Crystals of two elements: Debye temperature, Poisson's ratio and volume per atom

The Debye temperature, Poisson's ratio and volume per atom of 20 crystals of two elements were calculated with MACE 0.3.16 at the MACE-MPA-0 level and are collected in the table.

| crystal | structure | elastic Debye temperature (K) | Poisson's ratio | volume per atom (Å³) |
|---|---|---|---|---|
| BaTe | rock salt | 182 | 0.245 | 44.41 |
| Au2Se3 | Fdd2 | 130 | 0.350 | 25.91 |
| TiO2 | Fd-3m | 305 | 0.427 | 24.87 |
| Mg2Pt | antifluorite | 229 | 0.340 | 20.40 |
| PtSe2 | Pa-3 | 222 | 0.346 | 19.98 |
| Nb2Re | Fmmm | 338 | 0.361 | 16.96 |
| NbRh | P4/mmm | 358 | 0.344 | 16.01 |
| Ti5Cu3 | P4/mmm | 377 | 0.347 | 15.19 |
| CaO | rock salt | 652 | 0.213 | 14.11 |
| IrRu7 | P-6m2 | 548 | 0.255 | 13.93 |
| NiPd | WC type | 354 | 0.329 | 13.37 |
| NiS | rock salt | 433 | 0.327 | 13.31 |
| NbCu5 | R-3c | 303 | 0.381 | 13.28 |
| Co5Ru3 | P3m1 | 488 | 0.271 | 12.23 |
| Co3Rh | Pmm2 | 460 | 0.299 | 11.92 |
| MnFe2 | P-3m1 | 468 | 0.208 | 11.26 |
| Co3Cu | Pmmm | 469 | 0.289 | 11.22 |
| FeCo7 | Cmm2 | 438 | 0.317 | 11.03 |
| FeNi7 | Fm-3m | 495 | 0.298 | 11.03 |
| CoNi4 | C2/m | 509 | 0.294 | 10.95 |

In most cases a crystal with a higher Debye temperature has a smaller volume per atom. The tendency does not hold for CaO against FeCo7: the Debye temperature is higher for CaO (652 K against 438 K), whereas its volume per atom is larger (14.11 Å³ against 11.03 Å³). The largest volume per atom belongs to BaTe (44.41 Å³), the smallest volume per atom to CoNi4 (10.95 Å³).